A computational survey of net spin moment per atom and volume per atom in crystals that contain cobalt

I calculated the net spin moment per atom and volume per atom of 11 crystals that contain cobalt with PBE in VASP and list the results in the table below. The mean atomic mass is taken from the formula of each crystal and does not come from the computations.

| crystal | structure | net moment per atom (μB) | mean atomic mass (u) | volume per atom (Å³) |
|---|---|---|---|---|
| Fe5Co8C4 | Cmmm | 1.25 | 47.0 | 9.7 |
| Co7SiGe | P3m1 | 0.98 | 57.0 | 11.1 |
| CoNiPd | P-6m2 | 0.97 | 74.7 | 12.7 |
| NdCoO3 | cubic perovskite | 0.94 | 50.2 | 10.9 |
| TiCo2SnO6 | R3 | 0.60 | 38.0 | 11.1 |
| YCo2Pb2 | I4/mmm | 0.29 | 124.2 | 21.3 |
| V2MnGa2Co3 | Pn-3m | 0.25 | 59.1 | 11.9 |
| SrCo6B4 | P6/mmm | 0.09 | 44.0 | 11.7 |
| Zr9CoMo4 | P6_3/mmc | 0.00 | 90.3 | 20.1 |
| Zr2CoSi2 | C2/m | 0.00 | 59.5 | 16.1 |
| TaCoPtAs3 | Pmc2_1 | 0.00 | 110.0 | 15.9 |

- In general, the net spin moment per atom is smaller where the volume per atom is larger, although the trend is not strict.
- Compare YCo2Pb2 and TaCoPtAs3. The volume per atom of YCo2Pb2 is larger (21.3 Å³ against 15.9 Å³), but its net spin moment per atom is larger (0.29 μB against 0.00 μB), contrary to the tendency.
- CoNiPd is a further exception: its volume per atom is larger than that of TiCo2SnO6 (12.7 Å³ against 11.1 Å³), yet its net spin moment per atom is larger than that of TiCo2SnO6 (0.97 μB against 0.60 μB).

I note that volumes from PBE tend to be slightly larger than measured ones, so the densities are slightly underestimated.